**Calculated band gaps of crystals of space group R-3 that contain oxygen**

This table contains band gaps of 6 crystals of space group R-3 that contain oxygen. The values come from rSCAN calculations run in VASP 6.6.1. The geometries were taken from a previous relaxation with HSE06. Mean atomic masses are derived from the formulas, not from the calculations.

| crystal | mean atomic mass (u) | band gap (eV) |
|---|---|---|
| CdPbO3 | 73.5 | 0.37 |
| BaBiO3 | 78.9 | 0.54 |
| BaSbO3 | 61.4 | 1.05 |
| CdSnO3 | 55.8 | 1.78 |
| Ba2BiSbO6 | 70.1 | 2.32 |
| BaSnO3 | 60.8 | 3.48 |

- The largest band gap in the table belongs to BaSnO3 (3.48 eV), the smallest to CdPbO3 (0.37 eV).
- The data show a tendency for mean atomic mass to decrease as band gap increases: entries with a larger band gap mostly have a lower mean atomic mass.
- The tendency does not hold for BaBiO3 compared with CdPbO3. With band gap values of 0.54 eV and 0.37 eV, their mean atomic masses are 78.9 u and 73.5 u, so the mean atomic mass of BaBiO3 is higher.